Poisson's ratio, density and Young's modulus in crystals of space group P4/mmm that contain ruthenium from calculations

The table below gives the Poisson's ratio, density and Young's modulus for 12 crystals of space group P4/mmm that contain ruthenium. All numbers come from PBEsol calculations run in VASP 6.6.1.

| crystal | Poisson's ratio | density (g/cm³) | Young's modulus (GPa) |
|---|---|---|---|
| Sc2CuRu | 0.31 | 6.537 | 147.6 |
| Nb2CuRu | 0.38 | 9.611 | 148.6 |
| NbRu | 0.39 | 10.425 | 170.7 |
| NiAgRu2 | 0.34 | 11.416 | 231.5 |
| HfRuN2 | 0.37 | 12.106 | 237.5 |
| TiAlRu2 | 0.30 | 8.415 | 273.1 |
| Al4CoPtRu2 | 0.28 | 9.030 | 281.4 |
| AlRu2Mo3 | 0.29 | 9.846 | 304.3 |
| TaAl2Ru3 | 0.28 | 10.613 | 317.1 |
| TaCoRu2 | 0.30 | 13.642 | 358.2 |
| NiPtRu2 | 0.30 | 14.439 | 364.4 |
| FeRu | 0.26 | 11.130 | 464.5 |

NbRu has a Poisson's ratio of 0.39. This is the highest Poisson's ratio in the table. FeRu has the lowest Poisson's ratio, at 0.26. Crystals with a higher Poisson's ratio tend to have a lower Young's modulus. This is a general trend and not a strict rule.

Comparing NiPtRu2 and Al4CoPtRu2 shows an exception. The Poisson's ratio is higher for NiPtRu2 (0.30) than for Al4CoPtRu2 (0.28). The Young's modulus, however, is higher for NiPtRu2 (364.4 GPa) than for Al4CoPtRu2 (281.4 GPa). The mean Poisson's ratio differs between two groups. It is 0.29 for the 4 crystals that contain aluminium. It is 0.33 for the others.